We calculate the longitudinal speed of sound and Debye temperature of 10 crystals that contain antimony with PBEsol, using VASP 6.6.1, and collect the values in the table below.

\begin{tabular}{lrrr}
\hline
crystal & structure & longitudinal speed of sound (km/s) & elastic Debye temperature (K) \\
\hline
Mg6SbAs3 & R-3m & 5.13 & 337 \\
Al2SbAs & P-6m2 & 4.73 & 287 \\
In2BSbAs2 & Imm2 & 4.38 & 284 \\
GaSb2P3 & Imm2 & 3.55 & 267 \\
In2BSb2P & I-4m2 & 4.28 & 258 \\
Na9Sb2P & Immm & 3.87 & 253 \\
In4SbP3 & R3m & 4.21 & 241 \\
Mg2AgSb & Heusler & 3.95 & 240 \\
In2CuSbS2 & I-4m2 & 4.02 & 221 \\
Ga4In3Sb7 & R3m & 3.75 & 219 \\
\hline
\end{tabular}

Mg6SbAs3 has the highest longitudinal speed of sound in the table, at 5.13 km/s, and GaSb2P3 the lowest, at 3.55 km/s. Where the longitudinal speed of sound is higher, the Debye temperature is mostly higher too.

Counter to this tendency, the Debye temperature of In2CuSbS2 (221 K) is lower than that of GaSb2P3 (267 K), even though the longitudinal speed of sound of In2CuSbS2 is higher (4.02 km/s vs 3.55 km/s). Among the 3 crystals that contain arsenic, the mean longitudinal speed of sound is 4.75 km/s, against 3.95 km/s for all other entries.